## Values of change in volume per atom and distance to the site's neighbours in a set of point defects in crystals that contain germanium

Below are PBE values of change in volume per atom and distance to the site's neighbours for 18 point defects in crystals that contain germanium, all calculated with the unnamed plane-wave code.

\begin{tabular}{lrrrr}
\hline
crystal & crystal structure & defect & change in volume (\%) & mean distance to neighbours (Å) \\
\hline
TiVSiGe & Pmm2 & 25\% In & 4.259 & 2.844 \\
ZrHfGe2O8 & I-4 & Ga-doped, cell of 24 atoms & 0.879 & 1.879 \\
Ge2SiN4 & Pm & In-doped, cell of 42 atoms & 2.278 & 2.063 \\
Ge2Sn3C & P3m1 & Al-doped, cell of 24 atoms & -2.503 & 2.457 \\
SiGe5Sn4 & Imm2 & 5\% Sb & 0.369 & 2.693 \\
SiGeSnN4 & Pm & Al-doped, cell of 28 atoms & -1.732 & 1.869 \\
Ti3WSi3Ge & Pm & 16.7\% Al & 0.556 & 2.818 \\
Ge3SnC4 & Pm & Li-doped, cell of 32 atoms & 0.729 & 2.180 \\
GeSn2C & P-4m2 & Sb-doped, cell of 32 atoms & 1.924 & 2.785 \\
LaYGeO5 & Pc & As-doped, cell of 32 atoms & 5.381 & 2.304 \\
GePb3C2 & P3m1 & 25\% B & 0.283 & 2.378 \\
Ni7PdSi4Ge4 & Pm & 12.5\% In & 1.488 & 2.653 \\
Si2GeC & P3m1 & B-doped, cell of 48 atoms & 0.997 & 2.077 \\
GeSb2Te4 & R3m & P-doped, cell of 28 atoms & -2.999 & 2.658 \\
Si8Ge3Sn & Cm & In-doped, cell of 24 atoms & 2.345 & 2.587 \\
Ti3NbSi2Ge2 & Pm & Cu-doped, cell of 32 atoms & -0.873 & 2.796 \\
Si2GeSn & R3m & Mg-doped, cell of 28 atoms & -1.576 & 2.562 \\
WGe & P2\_13 & 12.5\% P & -1.069 & 2.842 \\
\hline
\end{tabular}

The table shows no clear relation between distance to the site's neighbours and change in volume per atom. Grouping the crystals by whether they contain titanium gives a mean distance to the site's neighbours of 2.819 Å for the 3 that do and 2.399 Å for the others. Of all entries, TiVSiGe with 25% In has the largest distance to the site's neighbours, at 2.844 Å, and Al-doped SiGeSnN4 the smallest distance to the site's neighbours, at 1.869 Å. For In-doped Si8Ge3Sn and Mg-doped Si2GeSn, the distance to the site's neighbours is almost the same, 2.587 Å and 2.562 Å, whereas the change in volume per atom is clearly different, 2.345 % and -1.576 %.